In the following table, 14 crystals that contain nickel are compared by their densities of states near the Fermi level, as calculated with RPBE in VASP 6.6.1. For the relaxation of the structures, which was done first, PBE was used. No calculation is involved in the mean atomic mass, which is obtained from the formula of each crystal.

| crystal | mean atomic mass (u) | DOS within 0.2 eV of the Fermi level (states/eV per atom) |
|---|---|---|
| Ni3Ag2Ru5 (Cmmm) | 89.7 | 1.36 |
| NiPb3P4 (I-42m) | 100.5 | 0.28 |
| NiPdAs (P-62m) | 80.0 | 0.64 |
| Ni3RuSi4 (Pm) | 48.7 | 0.23 |
| CoNiGe2 (Pmn2_1) | 65.7 | 0.40 |
| Fe7Ni (Im-3m) | 56.2 | 0.86 |
| LaNiSi (I4_1md) | 75.2 | 0.77 |
| ZnNiSn8 (C222) | 107.4 | 0.50 |
| Ni2SiGe (Pmn2_1) | 54.5 | 0.31 |
| Ni3PtSi4 (Pm) | 60.4 | 0.29 |
| NiPtSiGe (P2_1/m) | 88.6 | 0.37 |
| NiAu2Sn (F-43m) | 142.8 | 0.57 |
| Ni3IrSi4 (Pm) | 60.1 | 0.28 |
| Ni3N (P6_322) | 47.5 | 0.60 |

The highest density of states near the Fermi level belongs to Ni3Ag2Ru5 (1.36 states/eV per atom), the lowest to Ni3RuSi4 (0.23 states/eV per atom). Knowing the density of states near the Fermi level of a crystal in this table gives little indication of its mean atomic mass.